### Young's modulus, elastic constant C13 and elastic constant C44 in crystals that contain caesium

Calculations with PET-OMat-S+D3(BJ) in UPET 0.3.1 give the Young's modulus, elastic constant C13 and elastic constant C44 of the 14 crystals that contain caesium shown in the table.

```
crystal       structure  Young's modulus (GPa)  C13 (GPa)  C44 (GPa)
CsZnP             P-6m2                     53          9      11.11
CsZnAs            P-6m2                     48         10      11.99
CsZnSb            P-6m2                     43          6      10.83
CsCdP            P4/nmm                     40         15      13.91
CsRbMgSe2         P-4m2                     26         17       9.33
Cs4MnAs2Cl12       R-3m                     25          9       9.23
CsRbCa2I6        P4/mmm                     23          6       6.03
Cs2SnPbCl6         P4/m                     23         16       6.30
Cs2SnPbBr6         P4/m                     21         13       5.26
Cs2SrZnBr6         I4/m                     20         21       6.43
CsRbSn2I6        P4/mmm                     20          5       3.66
Cs2ZnPbBr6         I4/m                     20         22       5.79
Cs5Sr2Bi3        I4/mmm                     19          8       7.06
Cs4CdAsP            R3m                     17          7       5.93
```

Elastic constant C13 and elastic constant C44 are not clearly related in these crystals. Averaged over the 3 crystals that contain bromine, the elastic constant C13 is 19 GPa, compared with 10 GPa for the rest.